## Crystals that contain zirconium, longitudinal speed of sound, effective hole mass and mean nearest-neighbour distance

The numbers in this table are calculated, not measured: longitudinal speed of sound, effective hole mass and mean nearest-neighbour distance for 8 crystals that contain zirconium, from PBE runs in the unnamed code.

```
crystal              longitudinal speed of sound (km/s)  hole mass (mₑ)  mean nearest-neighbour distance (Å)
ZrSi3O8 (P2/m)                                     9.95           1.786                               1.8351
ZrGeO4 (Cmmm)                                      7.81           1.768                               1.9635
Zr4TeS3O4 (R3)                                     5.74           0.842                               2.2830
La2ZrHfO7 (Imma)                                   6.30           0.781                               2.1722
La4ZrHf3O14 (R-3m)                                 6.12           0.765                               2.1703
Zr2TeSO2 (P2_1)                                    5.29           0.672                               2.3112
Mg2ZrTiS6 (R3)                                     6.08           0.635                               2.4769
Zr4NiPd3Sn4 (P-43m)                                4.99           0.544                               2.7073
```

Effective hole mass and mean nearest-neighbour distance tend to move in opposite directions here: where the effective hole mass is larger, the mean nearest-neighbour distance is mostly smaller. Compare Zr4TeS3O4 with La4ZrHf3O14: effective hole mass is 0.842 mₑ and 0.765 mₑ, mean nearest-neighbour distance is 2.2830 Å and 2.1703 Å. So Zr4TeS3O4 has the larger effective hole mass but the larger mean nearest-neighbour distance.